Values of density of states near the Fermi level and volume per atom in crystals that contain indium

For 19 crystals that contain indium I have put together the density of states near the Fermi level and volume per atom below. None of these numbers are measured. They come from HSE06 calculations run in the unnamed plane-wave code. The mean atomic mass column did not need any calculation, since it comes straight from the chemical formula.

```
crystal        structure  DOS within 0.2 eV of the Fermi level (states/eV per atom)  volume per atom (Å³)  mean atomic mass (u)
In5As2PN2            R3m                                                      0.085                 22.26                    78
InAg7              Fm-3m                                                      0.162                 18.16                   109
In4BiSb3            I4mm                                                      0.224                 29.48                   129
InCu5                R32                                                      0.233                 13.56                    72
InCu6Sn            P-6m2                                                      0.243                 14.35                    77
HfIn3N4            Pm-3m                                                      0.243                 12.66                    72
In4AuPd           P4/mmm                                                      0.291                 22.73                   127
In2Au       antifluorite                                                      0.306                 23.83                   142
InPd2Sn           P4/mmm                                                      0.309                 18.61                   112
In3Au2             P-3m1                                                      0.309                 23.31                   148
In2Cu2SnSb         P-4m2                                                      0.334                 22.12                   100
In2Au2PdSb           R3m                                                      0.357                 22.65                   142
InNiAuSn            P3m1                                                      0.392                 19.57                   122
InAg4Sn2Sb        I4/mmm                                                      0.436                 23.95                   113
InCu4Sn2Sb        I4/mmm                                                      0.438                 20.00                    91
ZrInNi2         P6_3/mmc                                                      0.502                 15.86                    81
In3Rh2             P-3m1                                                      0.533                 19.07                   110
InSb                R-3m                                                      0.556                 27.93                   118
Ti3In         Cu3Au type                                                      0.717                 17.86                    65
```

There is no clear pattern linking the volume per atom to the density of states near the Fermi level in these data. Of the crystals in the table, Ti3In has the highest density of states near the Fermi level (0.717 states/eV per atom) and In5As2PN2 the lowest density of states near the Fermi level (0.085 states/eV per atom). A similar volume per atom does not guarantee a similar density of states near the Fermi level. In5As2PN2 and In2Au2PdSb sit at 22.26 Å³ and 22.65 Å³, yet their density of states near the Fermi level values are 0.085 states/eV per atom and 0.357 states/eV per atom.